Listed are 8 crystals of space group P-43m that contain carbon and their band gap and volume per atom. The calculations used PBEsol and were carried out in the unnamed code. Unlike the other columns, the mean atomic mass needs no calculation. The formula fixes it.

<table>
<tr><th>crystal</th><th>mean atomic mass (u)</th><th>band gap (eV)</th><th>volume per atom (Å³)</th></tr>
<tr><td>Sn7C</td><td>105.4</td><td>0.00</td><td>29.316</td></tr>
<tr><td>Ge3Sn4C</td><td>88.1</td><td>0.00</td><td>24.950</td></tr>
<tr><td>GeSn4C3</td><td>72.9</td><td>0.00</td><td>18.705</td></tr>
<tr><td>Si4Ge3C</td><td>42.8</td><td>0.00</td><td>17.919</td></tr>
<tr><td>ZrSn3C4</td><td>61.9</td><td>1.67</td><td>16.062</td></tr>
<tr><td>Si4GeC3</td><td>27.6</td><td>0.00</td><td>12.593</td></tr>
<tr><td>MgBe7C4</td><td>11.3</td><td>0.89</td><td>7.497</td></tr>
<tr><td>GeC7</td><td>19.6</td><td>2.29</td><td>7.075</td></tr>
</table>

Among these crystals, Sn7C has the largest volume per atom (29.316 Å³) and GeC7 the smallest volume per atom (7.075 Å³). In most pairs of crystals, the one with the higher mean atomic mass also has the larger volume per atom. Not every crystal fits. ZrSn3C4 has the higher mean atomic mass (61.9 u, against 42.8 u for Si4Ge3C) but the smaller volume per atom (16.062 Å³, against 17.919 Å³). The mean volume per atom is 22.258 Å³ for the 4 crystals that contain tin and 11.271 Å³ for all others.